All values below come from PBEsol calculations in GPAW and give the work function and surface energy of 7 films with (111) faces.

| crystal | crystal structure | film | work function (eV) | surface energy (J/m²) |
|---|---|---|---|---|
| K(111) | bcc | 7.5 Å | 2.23 | 0.14 |
| Mg3Bi(111) | Cu3Au type | 10.5 Å | 3.69 | 0.54 |
| LuIn3(111) | Cu3Au type | 7.8 Å | 4.05 | 0.86 |
| Al3Rh(111) | Cu3Au type | 6.7 Å | 4.46 | 0.93 |
| TiZn3(111) | Cu3Au type | 6.7 Å | 4.01 | 1.68 |
| Fe3Ge(111) | Cu3Au type | 4.1 Å | 4.83 | 1.89 |
| Ir3Mo(111) | Cu3Au type | 6.7 Å | 5.41 | 2.70 |

At the top in work function stands Ir3Mo(111) with 5.41 eV, at the bottom K(111) with 2.23 eV. Across the table, work functions and surface energies mostly rise together. Exceptions exist, among them LuIn3(111) and TiZn3(111). The work function of LuIn3(111) is larger (4.05 eV versus 4.01 eV), while its surface energy is lower (0.86 J/m² versus 1.68 J/m²).